### Degrees of spin polarisation near the Fermi level of crystals that contain iron

For 11 crystals that contain iron, the degrees of spin polarisation near the Fermi level were calculated with PBEsol in FLEUR. The results are listed in the table below. The structures were not relaxed with the method used here but were obtained earlier with LDA. No calculation is involved in the mean atomic mass, which follows from the composition given by the formula.

```
crystal               mean atomic mass (u)  degree of spin polarisation (%)
VFeO4 (Cmmm)                          28.5                            67.35
FeO (zinc blende)                     35.9                            74.75
Ba2GaFeO4F2 (I4/mmm)                  50.2                            64.55
FeCoRuSi (F-43m)                      61.0                            40.78
Fe2CoNi2Pd3 (Pmmm)                    75.9                            53.50
Mn2FePd3 (Cmmm)                       80.8                            40.10
Fe2Ni2Pd3Rh (Pmmm)                    81.4                            37.66
FeCoIrSi (F-43m)                      83.8                            61.28
TiFeNiRe (P4mm)                       87.2                             2.94
TiFeRhRe (P4mm)                       98.2                            27.82
Fe3Pd4Pt (I4/mmm)                     98.5                            58.59
```

The degree of spin polarisation near the Fermi level ranges from 2.94 % for TiFeNiRe to 74.75 % for FeO. As a rule, a higher degree of spin polarisation near the Fermi level goes with a lower mean atomic mass, though not in every case. The tendency does not hold for Fe3Pd4Pt and Fe2Ni2Pd3Rh. The degree of spin polarisation near the Fermi level of Fe3Pd4Pt, 58.59 %, is higher than that of Fe2Ni2Pd3Rh, 37.66 %, but its mean atomic mass, 98.5 u, is higher than the 81.4 u of Fe2Ni2Pd3Rh. A further case is given by FeCoIrSi, whose degree of spin polarisation near the Fermi level is 61.28 % and thus higher than that of FeCoRuSi (40.78 %). Its mean atomic mass, however, is higher: 83.8 u for FeCoIrSi against 61.0 u for FeCoRuSi. Among the 3 crystals that contain oxygen, the degree of spin polarisation near the Fermi level averages 68.88 %, and among the others it averages 40.33 %.